**Values of change in volume per atom, distance to the site's neighbours and substitution energy for point defects in crystals that contain tungsten**

The table lists change in volume per atom, distance to the site's neighbours and substitution energy for 8 point defects in crystals that contain tungsten. All values were calculated with r2SCAN+D3(BJ)-ATM in the unnamed code.

```
crystal  crystal structure                      defect  change in volume (%)  mean distance to neighbours (Å)  substitution energy (eV)
WSi2                P6_222  Sb-doped, cell of 27 atoms                  2.99                            2.711                      3.57
MgWO4                 P2/c  In-doped, cell of 24 atoms                  2.96                            2.158                      4.15
WSiC2                 P3m1  Ga-doped, cell of 48 atoms                  0.82                            2.022                      1.04
WMo2Si6               C222   P-doped, cell of 36 atoms                  0.07                            2.606                      1.23
WSeS                  P3m1  As-doped, cell of 48 atoms                 −0.05                            2.537                      2.01
HfW2O8               P-3m1  Mo-doped, cell of 33 atoms                 −0.10                            1.764                      0.69
W2SeS3                P3m1   N-doped, cell of 24 atoms                 −1.54                            2.009                      1.69
CaWO4               I4_1/a  Lu-doped, cell of 24 atoms                 −2.66                            2.322                      0.35
```

In most pairs of crystals, the one with the larger change in volume per atom also has the higher substitution energy. The tendency fails for Ga-doped WSiC2 and As-doped WSeS. The change in volume per atom is 0.82 % for Ga-doped WSiC2 and −0.05 % for As-doped WSeS. The substitution energy is 1.04 eV for Ga-doped WSiC2 and 2.01 eV for As-doped WSeS, so that of Ga-doped WSiC2 is lower. Of the crystals in the table, In-doped MgWO4 has the highest substitution energy, at 4.15 eV. The lowest substitution energy belongs to Lu-doped CaWO4, at 0.35 eV. All defects here carry no charge. Atoms are exchanged with the pure elements in the energy reference.